**Crystals of two elements: density of states near the Fermi level and Fermi velocity**

For 8 crystals of two elements, the table gives density of states near the Fermi level and Fermi velocity. Everything in it was computed with AM05 in Elk. For the geometries, I used structures that had already been relaxed with PBEsol, a different method. The mean atomic mass doesn't come out of the calculations at all. It is fixed by the formula.

| crystal | structure | mean atomic mass (u) | DOS within 0.2 eV of the Fermi level (states/eV per atom) | mean Fermi velocity (×10⁵ m/s) |
|---|---|---|---|---|
| LuPd3 | Cu3Au type | 124 | 0.645 | 3.86 |
| V2C | CdI2 type | 38 | 0.526 | 2.12 |
| CuS | rock salt | 48 | 0.499 | 7.89 |
| TiN | rock salt | 31 | 0.398 | 7.43 |
| CoSi2 | fluorite | 38 | 0.339 | 7.55 |
| ZrN | rock salt | 53 | 0.324 | 10.42 |
| HfN | rock salt | 96 | 0.298 | 11.09 |
| Na2F | CdI2 type | 22 | 0.156 | 8.28 |

The highest Fermi velocity here belongs to HfN, at 11.09 ×10⁵ m/s. The lowest Fermi velocity belongs to V2C, at 2.12 ×10⁵ m/s. Crystals with a higher Fermi velocity mostly have a lower density of states near the Fermi level, though not in every case. LuPd3 doesn't fit that tendency. Its Fermi velocity is higher than that of V2C (3.86 ×10⁵ m/s against 2.12 ×10⁵ m/s), yet its density of states near the Fermi level is higher (0.645 states/eV per atom against 0.526 states/eV per atom). Down one group of the periodic table, TiN 7.43 ×10⁵ m/s, ZrN 10.42 ×10⁵ m/s, HfN 11.09 ×10⁵ m/s, the Fermi velocity climbs at each step. Averaged over the 4 crystals that have the rock-salt structure, the Fermi velocity is 9.21 ×10⁵ m/s, compared with 5.45 ×10⁵ m/s for the others.